Calculated formation energy and lattice parameter c of 6 crystals of space group Amm2 that contain mercury are collected in the table. All values were obtained with PBEsol in Quantum ESPRESSO.

```
crystal        formation energy (eV/atom)    c (Å)
Sr3Ca3Au2Hg2                      -0.5662  11.9480
Hg8Te6SeS                         -0.1284  12.7478
Cd2Hg2TeSeS2                      -0.3270  12.1437
Hg4Te2SeS                         -0.1286  12.5212
ZnHg3TeSe2S                       -0.2260  12.1787
Sr3Ca3ZnAu2Hg                     -0.4752  11.7266
```

Of the crystals in the table, Hg8Te6SeS has the largest lattice parameter c (12.7478 Å) and Sr3Ca3ZnAu2Hg the smallest lattice parameter c (11.7266 Å). Where the lattice parameter c is larger, the formation energy is usually higher too. Sr3Ca3Au2Hg2 departs from this trend. Its lattice parameter c is larger than that of Sr3Ca3ZnAu2Hg (11.9480 Å against 11.7266 Å), yet its formation energy is lower (-0.5662 eV/atom against -0.4752 eV/atom).